**A look at elastic constant C33, estimated Vickers hardness, elastic constant C12 and elastic constant C11 in crystals that contain nitrogen**

Here are 10 crystals that contain nitrogen, with their elastic constant C33, estimated Vickers hardness, elastic constant C12 and elastic constant C11 as calculated with MACE-MPA-0 using MACE 0.3.16.

| crystal | structure | C33 (GPa) | estimated Vickers hardness (GPa) | C12 (GPa) | C11 (GPa) |
|---|---|---|---|---|---|
| Al5GaN6 | P31m | 319 | 16.4 | 127.6 | 348.95 |
| Al3PN2 | P3m1 | 303 | 9.9 | 87.0 | 218.53 |
| AlGa3PN3 | P3m1 | 244 | 9.8 | 69.5 | 198.96 |
| AlIn2N3 | I-4m2 | 197 | 9.2 | 53.8 | 233.12 |
| Ga2In5N7 | R3m | 234 | 8.0 | 81.1 | 203.19 |
| Al5P4N | R3m | 200 | 6.0 | 77.8 | 151.95 |
| Al3In3As2N4 | P3m1 | 188 | 5.8 | 75.8 | 140.68 |
| Ga6As3P2N | P3m1 | 145 | 4.4 | 64.3 | 108.60 |
| Al2Ga6As7N | P3m1 | 139 | 4.2 | 66.1 | 108.19 |
| In4SbP2N | R3m | 109 | 2.9 | 43.6 | 85.16 |

Where the elastic constant C33 is higher, the estimated Vickers hardness is mostly higher too. The tendency has exceptions, among them Ga2In5N7 and AlIn2N3. Although the elastic constant C33 of Ga2In5N7 is higher, at 234 GPa against 197 GPa, its estimated Vickers hardness is lower: 8.0 GPa against 9.2 GPa. Al5GaN6 tops the list for estimated Vickers hardness with 16.4 GPa, while In4SbP2N comes last with 2.9 GPa. For estimated Vickers hardness, the 3 crystals that contain arsenic average 4.8 GPa, against 8.9 GPa for the others.